Films with (0001) faces: minimum direct gap and ionisation energy

What we had here were 8 films with (0001) faces, and for each of them we calculated the minimum direct gap and ionisation energy with HSEsol, using VASP 6.6.1. Before any of this, the crystal structures had been relaxed with r2SCAN.

| crystal | crystal structure | film | minimum direct gap (eV) | ionisation energy (eV) |
|---|---|---|---|---|
| Na3Bi(0001) | P6_3/mmc | 9.6 Å | 0.549 | 3.15 |
| Ge(0001) | P6_3/mmc | 20.0 Å, H-capped | 0.758 | 4.59 |
| Sn3N4(0001) | P6_3/m | 8.6 Å | 0.952 | 6.49 |
| Te(0001) | P3_121 | 6.0 Å | 1.133 | 6.10 |
| C(0001) | P6_3/mmc | 12.4 Å, H-capped | 3.206 | 3.99 |
| GeO2(0001) | P3_221 | 5.7 Å | 3.858 | 9.36 |
| ScInO3(0001) | R-3 | 9.6 Å | 4.425 | 7.39 |
| Y2O3(0001) | P-3m1 | 17.4 Å | 5.637 | 7.42 |

There was a rough trend: a larger minimum direct gap tended to come with a higher ionisation energy. An exception we marked was C(0001). Its minimum direct gap of 3.206 eV was larger than the 0.952 eV of Sn3N4(0001), but its ionisation energy of 3.99 eV came out lower than the 6.49 eV of Sn3N4(0001). For minimum direct gap, the range ran from 0.549 eV for Na3Bi(0001) up to 5.637 eV for Y2O3(0001).